In the table below, 7 crystals that contain arsenic are listed together with their maximum atomic spin moments, which were calculated with r2SCAN using GPAW. The crystal structures had been relaxed with PBE before these calculations. The mean atomic mass in the table is not a result of the calculations but follows from the formula.

| crystal | structure | mean atomic mass (u) | max. spin moment of an atom (μB) |
|---|---|---|---|
| MnAs2O6 | P-31m | 33.4 | 4.5 |
| AlFeAsN | P3m1 | 42.9 | 3.6 |
| BaCr2As2 | I4/mmm | 78.2 | 3.0 |
| Fe2As | P4/nmm | 62.2 | 2.8 |
| BaFe2As2 | I4/mmm | 79.8 | 2.4 |
| LiFeAs | P4/nmm | 45.9 | 2.3 |
| Ce2AlCo2As | P4mm | 83.3 | 1.1 |

In this set, the maximum atomic spin moment is largest for MnAs2O6 and smallest for Ce2AlCo2As, with values of 4.5 μB and 1.1 μB. As a rule, the crystals with the larger maximum atomic spin moment are those with the lower mean atomic mass. This does not hold for BaCr2As2 and LiFeAs. The maximum atomic spin moment of BaCr2As2 is larger (3.0 μB against 2.3 μB), but its mean atomic mass is higher (78.2 u against 45.9 u).